### Computed change in volume per atom, substitution energy and distance to the site's neighbours of selected point defects in crystals that contain aluminium

Listed here are 12 point defects in crystals that contain aluminium with their change in volume per atom, substitution energy and distance to the site's neighbours. I obtained every value from SevenNet-0+D3(BJ) calculations run in SevenNet.

\begin{tabular}{lrrrrr}
\hline
crystal & crystal structure & defect & change in volume (\%) & substitution energy (eV) & mean distance to neighbours (Å) \\
\hline
AlBiO3 & R3c & Hg-doped, cell of 40 atoms & 3.911 & 8.594 & 2.30 \\
Al3Ga2InN6 & P3m1 & Pb-doped, cell of 36 atoms & 3.249 & 5.056 & 2.23 \\
Sc4AlN5 & R-3m & Hg-doped, cell of 40 atoms & 3.071 & 6.089 & 2.31 \\
MgAl2C2 & P-3m1 & Sn-doped, cell of 30 atoms & 2.561 & 2.245 & 2.17 \\
InAlSb2 & R3m & Ge-doped, cell of 28 atoms & 0.451 & 0.574 & 2.75 \\
Al2CdS4 & I-4 & Ge-doped, cell of 35 atoms & 0.116 & 2.064 & 2.26 \\
AlIn2AsP2 & P3m1 & Si-doped, cell of 24 atoms & 0.020 & 1.056 & 2.55 \\
AlGa3P2N2 & P3m1 & C-doped, cell of 32 atoms & -0.615 & 1.490 & 2.04 \\
Al2AsP & R3m & S-doped, +1.2\% biaxial strain in the (0001) plane, cell of 28 atoms & -1.044 & -0.929 & 2.38 \\
Al2GaSb3 & I-4m2 & Ge-doped, cell of 30 atoms & -1.294 & 0.292 & 2.47 \\
AlGaIn2N4 & I-4 & Ti-doped, cell of 32 atoms & -1.609 & -3.203 & 1.97 \\
Al4GaSb5 & Imm2 & S-doped, cell of 30 atoms & -2.995 & -1.318 & 2.36 \\
\hline
\end{tabular}

For these crystals, substitution energy and distance to the site's neighbours appear unrelated. Ge-doped InAlSb2 has the largest distance to the site's neighbours in the table, at 2.75 Å, and Ti-doped AlGaIn2N4 the smallest, at 1.97 Å. I find a mean distance to the site's neighbours of 2.53 Å for the 3 crystals that contain antimony and of 2.25 Å for the remainder.

Each defect is neutral, and its energy assumes that atoms are exchanged with the pure elements.